### Crystals that contain boron: calculated mean nearest-neighbour distance and density

For 21 crystals that contain boron, the mean nearest-neighbour distance and density given below were obtained from MACE-MPA-0 calculations performed with MACE. Unlike the other columns, the mean atomic mass is determined by the formula alone and is not a result of the calculations.

\begin{tabular}{lrrr}
\hline
crystal & mean nearest-neighbour distance (Å) & mean atomic mass (u) & density (g/cm³) \\
\hline
Ta8B3C (P422) & 2.452 & 124.34 & 15.19 \\
InBSbAs (R3m) & 2.275 & 80.58 & 5.60 \\
CaGeBP (P4/nmm) & 2.233 & 38.62 & 3.45 \\
CeYCo6B4 (P6/mmm) & 2.217 & 52.16 & 7.92 \\
GaB2As3 (P3m1) & 2.171 & 52.68 & 5.26 \\
CoNiB (Fmmm) & 2.121 & 42.81 & 8.19 \\
FeNiB (Cm) & 2.118 & 41.78 & 7.76 \\
Fe2Co21B6 (Fm-3m) & 2.113 & 48.76 & 8.26 \\
ZrB2 (P6/mmm) & 2.080 & 37.61 & 5.98 \\
ScNbB4 (Pmmm) & 2.025 & 30.18 & 5.20 \\
ZnFe2B2 (Cmmm) & 2.007 & 39.74 & 7.24 \\
MgB2 (P6/mmm) & 2.003 & 15.31 & 2.69 \\
CoB (Cmcm) & 1.980 & 34.87 & 7.36 \\
In5BN6 (Pmm2) & 1.973 & 55.75 & 6.54 \\
TiMoB4 (Pmmm) & 1.961 & 31.18 & 5.98 \\
B5As2P2N (R3m) & 1.882 & 27.98 & 4.03 \\
B4As2PN (R3m) & 1.876 & 29.76 & 4.29 \\
Sc2In3B3N8 (Pm) & 1.794 & 36.18 & 5.25 \\
B3PN2 (Imm2) & 1.683 & 15.24 & 3.13 \\
LaGa3B4O12 (R32) & 1.521 & 29.17 & 4.74 \\
LaB3O6 (C2) & 1.481 & 26.73 & 3.61 \\
\hline
\end{tabular}

- The mean nearest-neighbour distance is largest for Ta8B3C (2.452 Å) and smallest for LaB3O6 (1.481 Å).
- For most of the crystals, a larger mean nearest-neighbour distance goes together with a higher mean atomic mass.
- An exception is CaGeBP: its mean nearest-neighbour distance (2.233 Å) is larger than that of In5BN6 (1.973 Å), yet its mean atomic mass (38.62 u) is lower than that of In5BN6 (55.75 u).